For 17 crystals that contain germanium, the formation energy, mean nearest-neighbour distance and minimum direct gap were calculated with PBEsol using Quantum ESPRESSO and are given below.

| crystal | structure | formation energy (eV/atom) | mean nearest-neighbour distance (Å) | minimum direct gap (eV) |
|---|---|---|---|---|
| Ge3TeSeS | I4mm | -0.162 | 2.600 | 0.377 |
| SiGe | Pnnm | 0.026 | 2.364 | 0.412 |
| CsKGe2Cl6 | P4/mmm | -1.364 | 2.797 | 0.518 |
| Si9Ge | Imm2 | 0.003 | 2.354 | 0.647 |
| CdGeP2 | I-42d | -0.094 | 2.387 | 0.802 |
| Cd2GeO4 | I-42d | -1.382 | 1.897 | 1.049 |
| Si9Ge | R3m | 0.007 | 2.354 | 1.336 |
| GePb3O5 | I4/mcm | -1.283 | 2.106 | 1.763 |
| Si2Ge3SnN8 | Pm | -0.417 | 1.802 | 2.192 |
| Zr3Ge3N8 | R3 | -0.743 | 1.898 | 2.336 |
| Si3Ge2C5 | R3m | -0.001 | 1.906 | 2.945 |
| GeO2 | P6_322 | -1.631 | 1.738 | 3.396 |
| Ge2CO6 | C222 | -1.319 | 1.542 | 3.454 |
| BaGeO3 | P6_3/mmc | -2.258 | 2.107 | 3.655 |
| Mg4SiGeO8 | P3m1 | -2.600 | 1.809 | 3.926 |
| La2MgGeO6 | R-3 | -2.939 | 2.013 | 4.557 |
| NaTlGeF6 | F-43m | -2.464 | 2.001 | 5.152 |

Crystals with a larger minimum direct gap tend to have a lower formation energy. Si3Ge2C5 departs from this trend: its minimum direct gap of 2.945 eV exceeds the 0.518 eV of CsKGe2Cl6, yet its formation energy of -0.001 eV/atom is higher than the -1.364 eV/atom of CsKGe2Cl6.

Whether each of these crystals can actually be made is not addressed by such calculations. Some are known only as hypothetical structures.